Scope: 12 elemental crystals. Quantities: density and volume per atom. All were calculated with PBEsol+D4 in VASP 6.6.1.

| crystal | structure | density (g/cm³) | volume per atom (Å³) |
|---|---|---|---|
| Te | C2/m | 7.0 | 30.3 |
| Pb | bcc | 11.9 | 28.8 |
| Se | P3_121 | 5.7 | 22.8 |
| Ge | diamond | 5.4 | 22.4 |
| Zr | bcc | 7.0 | 21.5 |
| Se | Pm-3m | 6.2 | 21.3 |
| Nb | fcc | 8.6 | 17.9 |
| Al | fcc | 2.8 | 15.8 |
| F | C2/c | 2.0 | 15.7 |
| Re | P6_3/mmc | 21.5 | 14.4 |
| Ni | bcc | 9.5 | 10.3 |
| Ni | fcc | 9.5 | 10.2 |

There is no clear trend between the volume per atom and the density here. Mean atomic mass in u, divided by volume per atom in Å³, times 1.6605, gives the density in g/cm³. The volume per atom of Te is the largest in the set (30.3 Å³). The volume per atom of Ni (fcc) is the smallest (10.2 Å³).